The table holds 12 films with (11-20) faces with their ionisation energy and band gap, all calculated with HSE06 using VASP. I used structures relaxed beforehand with PBEsol.

```
crystal	crystal structure	film	ionisation energy (eV)	band gap (eV)
GaSb(11-20)	wurtzite	8.6 Å	5.1	1.495
Ge4SnTe2S3(11-20)	R3m	4.0 Å	5.3	1.643
Al2AsP(11-20)	R3m	17.7 Å	5.9	1.649
GaInAs2(11-20)	R3m	8.3 Å	5.3	1.716
HgZnTe2(11-20)	P3m1	8.9 Å	5.7	2.043
YAlN2(11-20)	R-3m	6.4 Å	3.9	2.279
GaAs(11-20)	wurtzite	4.0 Å	5.9	2.476
ScGaN2(11-20)	R3m	9.9 Å	4.9	2.733
MgS2(11-20)	R-3m	3.9 Å	6.3	2.854
Mg2ZnCdO4(11-20)	P3m1	8.3 Å	6.6	3.063
Ca6Zn4S5F10(11-20)	–	10 Å, Zn at the surface	7.1	3.817
KLuF4(11-20)	R-3m	7.8 Å	9.3	8.291
```

- The band gap of KLuF4(11-20), 8.291 eV, is the largest band gap here, while that of GaSb(11-20), 1.495 eV, is the smallest band gap.
- Where the band gap is larger, the ionisation energy is usually higher too. The rule is not strict.
- Compare ScGaN2(11-20) and Al2AsP(11-20). The band gap of ScGaN2(11-20) is larger (2.733 eV against 1.649 eV), and still its ionisation energy is lower (4.9 eV against 5.9 eV).
- The same kind of break shows up for YAlN2(11-20) and Ge4SnTe2S3(11-20). With 2.279 eV, YAlN2(11-20) has a larger band gap than Ge4SnTe2S3(11-20) with 1.643 eV, but YAlN2(11-20) ends up with the lower ionisation energy, 3.9 eV versus 5.3 eV.